**Minimum optical phonon frequency and longitudinal speed of sound of crystals of space group R-3m**

The following table covers 9 crystals of space group R-3m and gives their minimum optical phonon frequency and longitudinal speed of sound as calculated with MACE-MPA-0+D3(BJ) in MACE 0.3.16.

```
crystal    min. optical phonon at Γ (cm⁻¹)  longitudinal speed of sound (km/s)
Si5PbN8                                134                                9.14
Y2Sc2AlN5                               93                                8.43
Sc3In2N5                                79                                7.54
ZrHf3O8                                 78                                6.43
NaTlSe2                                 68                                3.07
AlGaCu2O4                               60                                6.65
Hf5SiN8                                 51                                5.78
Cu3AgO2                                 46                                3.87
TaAgN2                                 -74                                5.21
```

- The longitudinal speed of sound ranges from 3.07 km/s for NaTlSe2 up to 9.14 km/s for Si5PbN8.
- In general, where the minimum optical phonon frequency is higher, the longitudinal speed of sound is higher too.
- NaTlSe2 and Hf5SiN8 go the other way. NaTlSe2 has the higher minimum optical phonon frequency, 68 cm⁻¹ against 51 cm⁻¹, and still its longitudinal speed of sound is lower, 3.07 km/s against 5.78 km/s.
- For the 5 crystals that contain nitrogen, the longitudinal speed of sound averages 7.22 km/s. The rest average 5.00 km/s.

Read negative entries in this phonon table as imaginary frequencies. Where one appears, the structure does not hold as a stable form.